Table of volume per atom, band gap and density: crystals of space group I4mm that contain oxygen

We calculated volume per atom, band gap and density for 18 crystals of space group I4mm that contain oxygen with PBE, running SIESTA 5.4.2. The values follow. Mean atomic mass needs no calculation and is derived from the formula.

```json
[
  {"crystal": "TaNbO5", "volume per atom (Å³)": 19.25, "band gap (eV)": 1.2, "density (g/cm³)": 4.36, "mean atomic mass (u)": 51},
  {"crystal": "TiWO5", "volume per atom (Å³)": 17.80, "band gap (eV)": 0.6, "density (g/cm³)": 4.15, "mean atomic mass (u)": 45},
  {"crystal": "WGeO5", "volume per atom (Å³)": 16.79, "band gap (eV)": 1.7, "density (g/cm³)": 4.75, "mean atomic mass (u)": 48},
  {"crystal": "Ba3ZrHfO7", "volume per atom (Å³)": 16.31, "band gap (eV)": 3.1, "density (g/cm³)": 6.73, "mean atomic mass (u)": 66},
  {"crystal": "BaLaScO4", "volume per atom (Å³)": 15.72, "band gap (eV)": 3.0, "density (g/cm³)": 5.81, "mean atomic mass (u)": 55},
  {"crystal": "ZrHfPb3O7", "volume per atom (Å³)": 15.56, "band gap (eV)": 2.0, "density (g/cm³)": 8.92, "mean atomic mass (u)": 84},
  {"crystal": "CsLaIrO4", "volume per atom (Å³)": 15.33, "band gap (eV)": 0.0, "density (g/cm³)": 8.17, "mean atomic mass (u)": 75},
  {"crystal": "Sr3ZrHfO7", "volume per atom (Å³)": 15.16, "band gap (eV)": 3.2, "density (g/cm³)": 5.88, "mean atomic mass (u)": 54},
  {"crystal": "BaSrIrO4", "volume per atom (Å³)": 14.98, "band gap (eV)": 0.0, "density (g/cm³)": 7.62, "mean atomic mass (u)": 69},
  {"crystal": "SrLaScO4", "volume per atom (Å³)": 14.90, "band gap (eV)": 3.3, "density (g/cm³)": 5.34, "mean atomic mass (u)": 48},
  {"crystal": "SrLaGaO4", "volume per atom (Å³)": 13.78, "band gap (eV)": 3.4, "density (g/cm³)": 6.20, "mean atomic mass (u)": 51},
  {"crystal": "Ti2SnN2O", "volume per atom (Å³)": 13.43, "band gap (eV)": 0.0, "density (g/cm³)": 5.33, "mean atomic mass (u)": 43},
  {"crystal": "KLaCrO4", "volume per atom (Å³)": 13.38, "band gap (eV)": 0.0, "density (g/cm³)": 5.21, "mean atomic mass (u)": 42},
  {"crystal": "SrLaAlO4", "volume per atom (Å³)": 13.02, "band gap (eV)": 3.1, "density (g/cm³)": 5.78, "mean atomic mass (u)": 45},
  {"crystal": "BaSrTi2O6", "volume per atom (Å³)": 12.85, "band gap (eV)": 1.8, "density (g/cm³)": 5.38, "mean atomic mass (u)": 42},
  {"crystal": "SrLi2TaNbO7", "volume per atom (Å³)": 12.18, "band gap (eV)": 1.5, "density (g/cm³)": 5.54, "mean atomic mass (u)": 41},
  {"crystal": "LuMgScO4", "volume per atom (Å³)": 11.63, "band gap (eV)": 2.6, "density (g/cm³)": 6.29, "mean atomic mass (u)": 44},
  {"crystal": "HfTi2N2O", "volume per atom (Å³)": 10.63, "band gap (eV)": 0.0, "density (g/cm³)": 8.28, "mean atomic mass (u)": 53}
]
```

As a rule, though not in every case, the crystals with a higher mean atomic mass also have a higher density. An exception is TaNbO5. Its mean atomic mass, 51 u, is higher than that of SrLi2TaNbO7, 41 u, but its density, 4.36 g/cm³, is lower than the 5.54 g/cm³ of SrLi2TaNbO7. Although the atoms of TaNbO5 are heavier than those of SrLi2TaNbO7, TaNbO5 is less dense. The reason is the volume per atom, 19.25 Å³ for TaNbO5 against 12.18 Å³ for SrLi2TaNbO7. The tendency likewise fails for TiWO5 against BaSrTi2O6: a higher mean atomic mass (45 u against 42 u) goes with a lower density (4.15 g/cm³ against 5.38 g/cm³). TiWO5 is less dense than BaSrTi2O6 despite heavier atoms. Its atoms take up more room, at 17.80 Å³ against 12.85 Å³ per atom, and that accounts for the difference. The mean atomic mass hardly separates Sr3ZrHfO7 (54 u) from HfTi2N2O (53 u). Their densities, 5.88 g/cm³ and 8.28 g/cm³, are clearly apart. Averaged over the 4 crystals that contain hafnium, the density is 7.45 g/cm³, against 5.71 g/cm³ for the rest.

PBE usually overestimates volumes slightly and therefore underestimates densities slightly.